This table collects calculated transverse speed of sound, Young's modulus and elastic constant C33 for 13 crystals of space group P6_3/mmc, obtained with SevenNet-0 in SevenNet.

```
crystal     transverse speed of sound (km/s)  Young's modulus (GPa)  C33 (GPa)
ZnAl3                                  1.934                  38.93       70.0
CeNiAs                                 1.851                  74.07      116.9
Zr2TlC                                 2.116                 104.19      145.8
Zr2GaC                                 2.583                 113.02      174.9
Zr2InC                                 2.435                 110.35      175.1
KLaO2                                  2.617                  72.91      186.1
Zr2AlC                                 2.949                 121.12      198.2
Zr2SnC                                 2.475                 117.04      200.0
GaBiO3                                 2.321                 115.29      216.3
Zn2Ga2O5                               2.827                 124.01      266.8
Ti3Al3C5                               5.425                 292.92      322.1
Ti2Mo2SiC3                             2.949                 149.81      325.2
MoB2                                   4.107                 315.74      553.6
```

The values of elastic constant C33 span from 553.6 GPa for MoB2 down to 70.0 GPa for ZnAl3. In general, the Young's modulus is higher where the elastic constant C33 is higher. An exception appears when KLaO2 is compared with Zr2TlC. With an elastic constant C33 of 186.1 GPa against 145.8 GPa, KLaO2 has the higher elastic constant C33, while its Young's modulus (72.91 GPa) is lower than that of Zr2TlC (104.19 GPa). The tendency likewise fails for GaBiO3 and Zr2AlC. With 216.3 GPa, GaBiO3 exceeds Zr2AlC (198.2 GPa) in elastic constant C33, yet the Young's modulus of GaBiO3 (115.29 GPa) is lower than that of Zr2AlC (121.12 GPa). The series Zr2AlC 198.2 GPa, Zr2GaC 174.9 GPa, Zr2InC 175.1 GPa, Zr2TlC 145.8 GPa has an elastic constant C33 that rises at some steps and falls at others.